The following table lists 10 crystals of space group P4/mmm that contain sulfur together with their formation energy and maximum atomic spin moment, values that were obtained from PBEsol calculations carried out in VASP. The mean atomic mass requires no calculation, since it is fixed by the chemical formula alone.

| crystal | formation energy (eV/atom) | mean atomic mass (u) | max. spin moment of an atom (μB) |
|---|---|---|---|
| Na5NiC2S | 0.4099 | 25.52 | 0.245 |
| BaVSO2 | −2.0402 | 50.47 | 0.314 |
| Na5NiSN2 | −0.2399 | 25.97 | 0.477 |
| ZnCoPb2S4 | −0.2229 | 83.37 | 1.438 |
| Ca2CrHgS4 | −1.0100 | 57.62 | 3.063 |
| Sr2CrHgS4 | −1.1238 | 69.51 | 3.134 |
| Ba2CrHgS4 | −1.1874 | 81.94 | 3.215 |
| Eu4Te2SeS | −1.8584 | 121.76 | 6.598 |
| EuZrSO2 | −2.7225 | 61.45 | 6.618 |
| EuHfSO2 | −2.7927 | 78.90 | 6.624 |

Looking across the table, the formation energy is mostly lower where the maximum atomic spin moment is larger, even if this does not hold for every pair of crystals. Ca2CrHgS4 runs against this tendency: its maximum atomic spin moment of 3.063 μB is larger than that of BaVSO2 (0.314 μB), yet its formation energy, −1.0100 eV/atom, is higher than the −2.0402 eV/atom found for BaVSO2. Each step down the group in the series Ca2CrHgS4 −1.0100 eV/atom, Sr2CrHgS4 −1.1238 eV/atom, Ba2CrHgS4 −1.1874 eV/atom brings a decrease in the formation energy.